Calculations with r2SCAN in VASP 6.6.1 gave the electron affinity, ionisation energy and band gap of the 8 films with (11-20) faces in this table.

```
crystal	crystal structure	film	electron affinity (eV)	ionisation energy (eV)	band gap (eV)
LiNbO2(11-20)	P6_3/mmc	7.2 Å	2.49	3.0	0.6
SnPbSe2(11-20)	R-3m	13.0 Å	3.66	4.6	0.9
AlIn2SbAs2(11-20)	P3m1	6.5 Å	4.55	5.2	0.6
AlGa2AsP2(11-20)	P3m1	5.9 Å	4.94	5.6	0.7
RbPb2AsBr2(11-20)	P-6m2	8.6 Å	3.17	4.2	1.0
CaAgAs(11-20)	P6_3/mmc	8.8 Å	3.54	4.0	0.5
AlInSbP(11-20)	R3m	6.4 Å	4.64	5.3	0.7
ScAlN2(11-20)	P3m1	10.0 Å	1.77	4.4	2.6
```

Crystals with a larger electron affinity mostly have a higher ionisation energy. CaAgAs(11-20) and ScAlN2(11-20) go against it. Although the electron affinity of CaAgAs(11-20) (3.54 eV) is larger than that of ScAlN2(11-20) (1.77 eV), its ionisation energy (4.0 eV) is lower than the 4.4 eV of ScAlN2(11-20). AlGa2AsP2(11-20) has the largest electron affinity in the table, 4.94 eV. ScAlN2(11-20) has the smallest electron affinity, 1.77 eV.